### Status of the defect formation energy and maximum gap near the Fermi level calculations for hydrogen interstitials

Below are the defect formation energy and maximum gap near the Fermi level for 11 hydrogen interstitials. I obtained every value from PBEsol calculations run in Quantum ESPRESSO.

| crystal | crystal structure | defect | defect formation energy (eV) | max. gap near the Fermi level (eV) |
|---|---|---|---|---|
| SiGeSn2O8 | Cmmm | H interstitial, cell of 25 atoms | 0.973 | 1.5 |
| AlIn3O6 | R3 | H interstitial, cell of 41 atoms | 0.905 | 1.6 |
| Si3Ge | Cm | H interstitial, cell of 25 atoms | 1.321 | 0.3 |
| YSc2Al3N6 | C2 | H interstitial, cell of 37 atoms | 1.329 | 0.9 |
| RbMnSb | P4/nmm | H interstitial, −1.5% biaxial strain in the (001) plane, cell of 25 atoms | 0.406 | 0.3 |
| KNa4Cl5 | Immm | H interstitial, cell of 31 atoms | 2.325 | 1.9 |
| GaInO3 | R3c | H interstitial, cell of 41 atoms | 1.019 | 1.6 |
| NaF | rock salt | H interstitial, cell of 33 atoms | 2.950 | 2.6 |
| AlN | zinc blende | H interstitial, cell of 33 atoms | 2.836 | 3.0 |
| Sr3P2 | P-3m1 | H interstitial, cell of 31 atoms | 0.603 | 0.7 |
| SiC | Amm2 | H interstitial, +3% biaxial strain in the (001) plane, cell of 33 atoms | 0.844 | 0.2 |

Broadly, a crystal with a higher defect formation energy also has a larger maximum gap near the Fermi level in these results. The trend fails for the H interstitial in Si3Ge and the H interstitial in AlIn3O6. The H interstitial in Si3Ge leads in defect formation energy, 1.321 eV to 0.905 eV, and yet its maximum gap near the Fermi level of 0.3 eV is smaller than the 1.6 eV of the H interstitial in AlIn3O6. Another exception comes from the H interstitial in YSc2Al3N6 and the H interstitial in GaInO3. Although the H interstitial in YSc2Al3N6 has the higher defect formation energy of the two (1.329 eV versus 1.019 eV), its maximum gap near the Fermi level (0.9 eV) is smaller than that of the H interstitial in GaInO3 (1.6 eV). Among these results, the H interstitial in RbMnSb has the lowest defect formation energy (0.406 eV) and the H interstitial in NaF the highest defect formation energy (2.950 eV).

Each defect here is neutral, and its energy assumes that atoms are exchanged with the pure elements.